Distance to the site's neighbours and change in volume per atom across point defects in crystals that contain selenium

For 9 point defects in crystals that contain selenium, the distance to the site's neighbours and change in volume per atom given below were calculated at the optB88-vdW level using CP2K.

| crystal | crystal structure | defect | mean distance to neighbours (Å) | change in volume (%) |
|---|---|---|---|---|
| NbWSe3S | P3m1 | 8.33% Bi | 2.97 | 1.74 |
| HfSe2 | CdI2 type | 25% In | 2.78 | 1.34 |
| ZrTiSe4 | P2/m | Bi-doped, +2.4% biaxial strain in the (100) plane, cell of 24 atoms | 2.89 | 0.29 |
| Se5S | P1 | 4% Sb | 2.69 | 0.25 |
| InSe | R3m | Cd-doped, cell of 28 atoms | 2.73 | -0.57 |
| W2TeSe3 | P3m1 | 8.33% Cl | 2.54 | -1.07 |
| PtSnSe4 | P2/m | In-doped, cell of 24 atoms | 2.78 | -2.27 |
| InCuSe2 | I-42d | 25% Si | 2.49 | -2.29 |
| HfTiSe4 | P-3m1 | 25% Cl | 2.64 | -4.61 |

The table shows a tendency for distance to the site's neighbours and change in volume per atom to increase together: where the distance to the site's neighbours is larger, the change in volume per atom is mostly larger. The tendency does not hold for In-doped PtSnSe4 compared with Se5S with 4% Sb. Although the distance to the site's neighbours of In-doped PtSnSe4 is larger, 2.78 Å as opposed to 2.69 Å, its change in volume per atom of -2.27 % is smaller than the 0.25 % of Se5S with 4% Sb. Among the crystals listed, NbWSe3S with 8.33% Bi has the largest change in volume per atom (1.74 %) and HfTiSe4 with 25% Cl the smallest (-4.61 %).